We calculated the maximum atomic spin moments for 10 crystals that contain manganese with TPSS in Quantum ESPRESSO 7.5. The results are given in the table. We took the crystal structures as previously relaxed with PBEsol. Only the mean atomic mass was independent of the calculations, being fixed by the formula of each crystal.

| crystal | structure | mean atomic mass (u) | max. spin moment of an atom (μB) |
|---|---|---|---|
| MnCdAu2Cl6 | R3 | 77.40 | 4.382 |
| MnFeO3 | R3c | 31.76 | 3.591 |
| MnFe3N | Pm-3m | 47.30 | 3.650 |
| MgMnPtO4 | Imma | 48.33 | 3.217 |
| Ba2TiMnO6 | P4/mmm | 47.35 | 2.496 |
| MnPd | CsCl type | 80.68 | 4.015 |
| MnCdAg2Cl6 | R3 | 59.58 | 4.370 |
| MnPd | WC type | 80.68 | 3.919 |
| Li2MnF5 | C2/c | 20.48 | 3.193 |
| Sr2TiMnO6 | P4/mmm | 37.40 | 2.400 |

On the whole, the maximum atomic spin moment was larger where the mean atomic mass was higher. For Ba2TiMnO6 compared with MnFeO3, the tendency was reversed. The mean atomic mass was 47.35 u against 31.76 u, while the maximum atomic spin moment was 2.496 μB against 3.591 μB, so Ba2TiMnO6 had the higher mean atomic mass and still the smaller maximum atomic spin moment. The 4 crystals that contain oxygen had a mean maximum atomic spin moment of 2.926 μB, against 3.921 μB for the rest.